### The lattice parameter b and mean nearest-neighbour distance of crystals of space group P1 that contain chlorine

The lattice parameter b and mean nearest-neighbour distance of 8 crystals of space group P1 that contain chlorine were computed with PBEsol. VASP 6.6.1 was used for all runs, and the table shows the results.

| crystal | b (Å) | mean nearest-neighbour distance (Å) |
|---|---|---|
| MgZn3Cl8 | 6.44 | 2.2699 |
| Mg3ZnCl8 | 6.56 | 2.3095 |
| La2B4BrClO8 | 6.60 | 1.6715 |
| Rb2Au2ICl5 | 7.14 | 2.5608 |
| Cs3P2Br4Cl5 | 7.41 | 2.6314 |
| Rb2Au2I3Cl3 | 7.47 | 2.6193 |
| Cd4AsPCl2 | 8.26 | 2.5129 |
| K2H4BrCl5O2 | 8.60 | 1.7579 |

The mean nearest-neighbour distance ranges from 1.6715 Å for La2B4BrClO8 to 2.6314 Å for Cs3P2Br4Cl5. In this table, the mean nearest-neighbour distance and the lattice parameter b show no clear relation. These calculations do not show whether all of these crystals can be made. Some exist only on paper.